For 12 sheets that contain oxygen, the band gap, ionisation energy and electron affinity were calculated with rev-vdW-DF2, using VASP 6.6.1, and are given in the following table.

| crystal | form | band gap (eV) | ionisation energy (eV) | electron affinity (eV) |
|---|---|---|---|---|
| GePbO2 | 2 layers | 2.0 | 4.731 | 2.73 |
| SnPbCl2O2 | 2 layers | 2.1 | 7.166 | 5.10 |
| PtO2 | 3 layers | 1.4 | 7.195 | 5.83 |
| GeO | 2 layers | 1.5 | 5.194 | 3.72 |
| PbO | 5 layers | 1.5 | 4.359 | 2.85 |
| SbAsO4 | single layer | 3.5 | 6.921 | 3.46 |
| NiO2 | 3 layers | 0.9 | 8.217 | 7.34 |
| CdH2O2 | 2 layers | 1.9 | 4.538 | 2.64 |
| ZnCdH4O4 | single layer | 2.1 | 4.356 | 2.28 |
| Bi2S2O | single layer | 1.0 | 5.277 | 4.31 |
| NiPtO4 | single layer | 0.6 | 7.593 | 7.04 |
| V2PbO6 | 2 layers | 1.9 | 7.729 | 5.80 |

Of all crystals listed, NiO2 has the highest ionisation energy (8.217 eV) and ZnCdH4O4 the lowest (4.356 eV). Crystals with a higher ionisation energy tend to have a larger electron affinity as well. Of GePbO2 and PbO, it is GePbO2 that has the higher ionisation energy (4.731 eV, against 4.359 eV for PbO). Its electron affinity, however, is smaller: 2.73 eV against 2.85 eV.